The shear modulus and bulk modulus in this table come from PET-OMat-S calculations in UPET and cover 16 crystals of four elements. The mean atomic mass needs no calculation and follows directly from each formula.

| crystal | mean atomic mass (u) | shear modulus (GPa) | bulk modulus (GPa) |
|---|---|---|---|
| Na4Li8HgPb3 (Pm-3m) | 60.60 | 13.7 | 20 |
| In4Sb2AsP (P-42m) | 101.09 | 21.9 | 43 |
| GaIn2BSb4 (R3m) | 99.65 | 20.5 | 45 |
| AlGa2In2P5 (R3m) | 55.09 | 38.5 | 68 |
| Mn2In8CuAu (P422) | 107.41 | 18.3 | 71 |
| InB2AsP2 (P3m1) | 45.55 | 51.2 | 95 |
| In2Ni3Cu2Ag (Pmm2) | 80.09 | 38.9 | 123 |
| LaHfTaO6 (P312) | 66.04 | 55.6 | 135 |
| ScGa2InN4 (Pm) | 44.41 | 68.7 | 141 |
| Ti2V2PdSi3 (Pm) | 48.54 | 57.9 | 152 |
| MnFe3Pd2Pt2 (P4mm) | 103.18 | 71.0 | 155 |
| Nb2Co2CuAg (Pmna) | 79.18 | 64.0 | 164 |
| Mn2CoNi12Pd (I4/mmm) | 61.22 | 86.0 | 182 |
| Ta2NbCr3N6 (P31m) | 57.90 | 40.7 | 195 |
| ScZr2InN4 (Cmmm) | 49.78 | 111.1 | 202 |
| VAl2Fe4W (P4/mmm) | 64.02 | 113.3 | 221 |

Shear modulus ranges from 13.7 GPa for Na4Li8HgPb3 up to 113.3 GPa for VAl2Fe4W. Crystals with a higher bulk modulus mostly have a higher shear modulus as well, though not in every case. One case against the trend: for Ta2NbCr3N6 the bulk modulus is 195 GPa and the shear modulus is 40.7 GPa, for ScGa2InN4 the bulk modulus is 141 GPa and the shear modulus is 68.7 GPa. The higher bulk modulus here comes with the lower shear modulus.

Not every crystal here is known to be makeable. Calculations like these don't answer that question, and some of the crystals exist only on paper.